## Table of maximum zone-centre phonon frequency without LO shift and static permittivity for crystals that contain tungsten

The maximum zone-centre phonon frequency without LO shift and static permittivity in this table come from r2SCAN calculations in the unnamed code and cover 7 crystals that contain tungsten.

```
crystal           max. phonon at Γ, no LO shift (cm⁻¹)  static relative permittivity
BaWO4 (I4_1/a)                                   937.6                          8.69
WSnO5 (Pmc2_1)                                  1035.5                          8.14
Sr2ZnWO6 (I4/m)                                  846.0                         28.42
WPb2O5 (C2/m)                                    945.7                         17.98
Sr2MgWO6 (I4/m)                                  853.1                         20.96
WN2 (P-6m2)                                     1083.3                         13.29
Ba2ZnWO6 (Fm-3m)                                 813.4                         31.85
```

As a rule, the higher the static permittivity, the lower the maximum zone-centre phonon frequency without LO shift, although the trend is not strict. WPb2O5 does not fit the trend. Compared with BaWO4, its static permittivity is higher (17.98 against 8.69), while its maximum zone-centre phonon frequency without LO shift is higher (945.7 cm⁻¹ against 937.6 cm⁻¹). Not every crystal here is known to be makeable. Calculations like these don't answer that question, and some of the crystals exist only on paper.